## Computed defect formation energy and maximum shift of a host atom for point defects in crystals that contain arsenic

The table below lists the calculated defect formation energy and maximum shift of a host atom of 18 point defects in crystals that contain arsenic. All values were obtained with PBE in GPAW 26.7.0.

```
crystal	crystal structure	defect	defect formation energy (eV)	max. shift of a host atom (Å)
Ga2InAs3	P3m1	In interstitial, cell of 25 atoms	2.3	2.43
As	R-3m	As interstitial, cell of 33 atoms	2.7	1.42
Al3Ga3SbAs5	P3m1	As vacancy (site 1 of 5), cell of 35 atoms	2.8	1.35
Al2In4Sb3As3	Cm	Sb vacancy (next to 4 In), cell of 23 atoms	1.6	0.73
Al2In4AsP5	Pm	P vacancy (site 2 of 5), cell of 23 atoms	3.2	0.44
AlGa2As3	P3m1	As vacancy (next to 1 Al and 3 Ga), cell of 23 atoms	3.0	0.43
Al8As5P3	Cm	Al vacancy (site 5 of 8), cell of 31 atoms	4.5	0.21
Al3As2P	Cm	Al vacancy (site 4 of 6), cell of 35 atoms	4.3	0.21
Al2GaAs2P	P3m1	As-on-Ga antisite, cell of 24 atoms	1.9	0.19
Bi3As5	R3m	Bi-on-As antisite (next to 3 Bi), cell of 32 atoms	0.6	0.17
Ga3AlAs4	Amm2	As-on-Ga antisite (site 1 of 2), cell of 32 atoms	1.9	0.15
AlGaIn2As4	Pmm2	In-on-Al antisite, cell of 32 atoms	0.5	0.15
Ga2SbAs	Pmm2	Sb-on-As antisite (site 2 of 2), cell of 24 atoms	0.4	0.13
In2AsP	R3m	As-on-In antisite (next to 1 As and 3 P), cell of 32 atoms	1.7	0.08
In6Sb2As3P	P3m1	P-on-As antisite (site 3 of 3), cell of 36 atoms	0.1	0.07
Ge3As4	P-43m	Ge-on-As antisite, cell of 28 atoms	0.7	0.05
SiGe5AsP5	–	As-on-P antisite (site 3 of 5), sheet, cell of 36 atoms	0.0	0.04
AlGa4In3As8	Pm	Al-on-Ga antisite (site 4 of 4), cell of 32 atoms	-0.3	0.02
```

The maximum shift of a host atom and the defect formation energy largely move together, so a larger maximum shift of a host atom mostly comes with a higher defect formation energy. Compare the In interstitial in Ga2InAs3 with the Al vacancy in Al8As5P3. The maximum shift of a host atom is larger for the In interstitial in Ga2InAs3 (2.43 Å against 0.21 Å), but the defect formation energy of the In interstitial in Ga2InAs3 is lower (2.3 eV against 4.5 eV). The maximum shift of a host atom ranges from 0.02 Å for the Al-on-Ga antisite in AlGa4In3As8 up to 2.43 Å for the In interstitial in Ga2InAs3.